### Results for crystals that contain niobium: formation energy and density of states near the Fermi level

For 15 crystals that contain niobium, I calculated the formation energy and density of states near the Fermi level with r2SCAN in the unnamed plane-wave code, and the results are in the table below.

```json
[
  {"crystal": "Nb2Si3Sn2C3", "structure": "R3m", "formation energy (eV/atom)": 0.3584, "DOS within 0.2 eV of the Fermi level (states/eV per atom)": 0.552},
  {"crystal": "Nb3AlCu2", "structure": "P4/mmm", "formation energy (eV/atom)": -0.0821, "DOS within 0.2 eV of the Fermi level (states/eV per atom)": 0.615},
  {"crystal": "TaNbRu3W", "structure": "P4mm", "formation energy (eV/atom)": -0.1307, "DOS within 0.2 eV of the Fermi level (states/eV per atom)": 0.775},
  {"crystal": "NbAlCu2", "structure": "P4/mmm", "formation energy (eV/atom)": -0.1478, "DOS within 0.2 eV of the Fermi level (states/eV per atom)": 0.582},
  {"crystal": "Nb4Sn3", "structure": "I4/mmm", "formation energy (eV/atom)": -0.1491, "DOS within 0.2 eV of the Fermi level (states/eV per atom)": 0.613},
  {"crystal": "NbPtIrRu", "structure": "P4mm", "formation energy (eV/atom)": -0.2343, "DOS within 0.2 eV of the Fermi level (states/eV per atom)": 0.663},
  {"crystal": "Nb3Os", "structure": "Pm-3n", "formation energy (eV/atom)": -0.3117, "DOS within 0.2 eV of the Fermi level (states/eV per atom)": 0.610},
  {"crystal": "TiTaNb3Ru5", "structure": "Pm", "formation energy (eV/atom)": -0.4398, "DOS within 0.2 eV of the Fermi level (states/eV per atom)": 0.360},
  {"crystal": "TiNb2Si6", "structure": "C222", "formation energy (eV/atom)": -0.5423, "DOS within 0.2 eV of the Fermi level (states/eV per atom)": 0.242},
  {"crystal": "NbW2CN2", "structure": "C2", "formation energy (eV/atom)": -0.5915, "DOS within 0.2 eV of the Fermi level (states/eV per atom)": 0.298},
  {"crystal": "TaNb3B4", "structure": "Pm-3m", "formation energy (eV/atom)": -0.6895, "DOS within 0.2 eV of the Fermi level (states/eV per atom)": 0.208},
  {"crystal": "Nb2S5", "structure": "C2/m", "formation energy (eV/atom)": -0.8011, "DOS within 0.2 eV of the Fermi level (states/eV per atom)": 0.043},
  {"crystal": "Zr3NbC4", "structure": "Cmmm", "formation energy (eV/atom)": -0.9907, "DOS within 0.2 eV of the Fermi level (states/eV per atom)": 0.215},
  {"crystal": "ZrNbN2", "structure": "P4/nmm", "formation energy (eV/atom)": -1.5232, "DOS within 0.2 eV of the Fermi level (states/eV per atom)": 0.352},
  {"crystal": "LiNb2O5", "structure": "Cmmm", "formation energy (eV/atom)": -2.6445, "DOS within 0.2 eV of the Fermi level (states/eV per atom)": 0.201}
]
```

Where the density of states near the Fermi level is higher, the formation energy tends to be higher too. Against this, NbPtIrRu has a higher density of states near the Fermi level than Nb2Si3Sn2C3 (0.663 states/eV per atom against 0.552 states/eV per atom), while its formation energy is lower: −0.2343 eV/atom against 0.3584 eV/atom. A mean density of states near the Fermi level of 0.599 states/eV per atom holds for the 3 crystals that contain ruthenium, compared with 0.378 states/eV per atom for the others. TaNbRu3W has the highest density of states near the Fermi level in the table, at 0.775 states/eV per atom, and Nb2S5 the lowest, at 0.043 states/eV per atom.